### Band gaps across crystals that contain mercury, calculated values

The band gaps of 9 crystals that contain mercury are tabulated below. I obtained them from calculations with HSE06, carried out in VASP. Before these calculations, all structures had been relaxed with r2SCAN. Mean atomic masses are taken from the formulas, not from the calculations.

```
crystal	band gap (eV)	mean atomic mass (u)
Zn3Hg3Te5Se (P3m1)	0.52	126.24
MgHgO2 (R-3m)	3.16	64.22
Ag2HgGeSe4 (I-42m)	0.51	100.61
ZnHgSe2 (R3m)	0.74	105.98
MgZnHg6Se2S6 (Cm)	1.00	102.72
HgPb2Te3 (Immm)	0.00	166.30
HgPbTe2 (R-3m)	0.00	165.75
Cd2HgTe3 (P3m1)	0.84	134.70
Mg3HgTe4 (P-43m)	1.96	97.99
```

Averaged over the 3 crystals that contain magnesium, the band gap is 2.04 eV, against 0.43 eV for the rest. Band gap and mean atomic mass broadly move in opposite directions. Most crystals with a larger band gap have a lower mean atomic mass. An example against the trend: Cd2HgTe3 has a larger band gap than Ag2HgGeSe4, 0.84 eV compared with 0.51 eV, and still a higher mean atomic mass, 134.70 u compared with 100.61 u.